We calculated the minimum direct gaps of 10 crystals that contain sulfur with PBEsol+D3(BJ) in VASP. The table collects the results. The calculations use structures previously relaxed with r2SCAN. The column of mean atomic mass comes from the formula, not from the calculations.

| crystal | structure | minimum direct gap (eV) | mean atomic mass (u) |
|---|---|---|---|
| La2SO2 | P-3m1 | 3.1 | 68.4 |
| LaSO | Cmce | 1.9 | 62.3 |
| MgZn7Se2S6 | P3m1 | 1.5 | 52.0 |
| AlGaS3 | C2/m | 1.5 | 38.6 |
| Cd4TeSeS2 | Amm2 | 0.2 | 90.0 |
| Cu2S | P4_32_12 | 0.8 | 53.1 |
| SrAgSF | P4/nmm | 1.2 | 61.6 |
| Zn2CdSeS2 | I-4m2 | 1.2 | 64.4 |
| Zn2BeSe2S | P3m1 | 1.8 | 55.0 |
| GaIn3S6 | R3 | 0.5 | 60.7 |

The minimum direct gap is largest for La2SO2 (3.1 eV) and smallest for Cd4TeSeS2 (0.2 eV). For these crystals, minimum direct gap and mean atomic mass are not clearly related.